# Calculated minimum direct gap, electron affinity and ionisation energy of films with (001) faces

The table lists the minimum direct gap, electron affinity and ionisation energy of 10 films with (001) faces. All values were calculated with PBE in GPAW 26.7.0.

| crystal | crystal structure | film | minimum direct gap (eV) | electron affinity (eV) | ionisation energy (eV) |
|---|---|---|---|---|---|
| SnO2(001) | Pa-3 | 5.2 Å | 1.1 | 6.3 | 7.290 |
| AlGaS3(001) | C2/m | 13.8 Å | 1.5 | 5.1 | 6.491 |
| TiCu4S4(001) | I-42m | 21.4 Å | 1.5 | 4.6 | 5.571 |
| MoSBr(001) | F-43m | 5.0 Å | 0.2 | 4.6 | 4.803 |
| OsS2(001) | Pa-3 | 8.5 Å | 0.5 | 4.4 | 4.861 |
| ZrTiO4(001) | – | 8 Å, O at the surface | 2.5 | 3.7 | 6.206 |
| KSbS2(001) | C2/c | 5.9 Å | 1.5 | 3.4 | 4.908 |
| ZrO2(001) | I4_1/amd | 13.5 Å | 3.2 | 2.8 | 5.922 |
| LiCl(001) | rock salt | 10.3 Å | 5.9 | 1.3 | 7.105 |
| RbKH2(001) | – | 11 Å, Rb at the surface | 3.2 | 0.8 | 3.172 |

The minimum direct gap ranges from 0.2 eV for MoSBr(001) to 5.9 eV for LiCl(001). The electron affinity and the minimum direct gap mostly move in opposite ways. A crystal with a larger electron affinity usually has a smaller minimum direct gap.

Not every pair follows the trend. Take AlGaS3(001) and OsS2(001), with an electron affinity of 5.1 eV and 4.4 eV. The minimum direct gap values are 1.5 eV and 0.5 eV. So the minimum direct gap of AlGaS3(001) is larger, against the trend. Likewise, SnO2(001) does not follow the trend when set beside MoSBr(001). It has a larger electron affinity (6.3 eV against 4.6 eV). Yet its minimum direct gap is larger (1.1 eV against 0.2 eV). On average, the minimum direct gap is 1.0 eV for the crystals that contain sulfur, of which there are 5. It is 3.2 eV for the rest.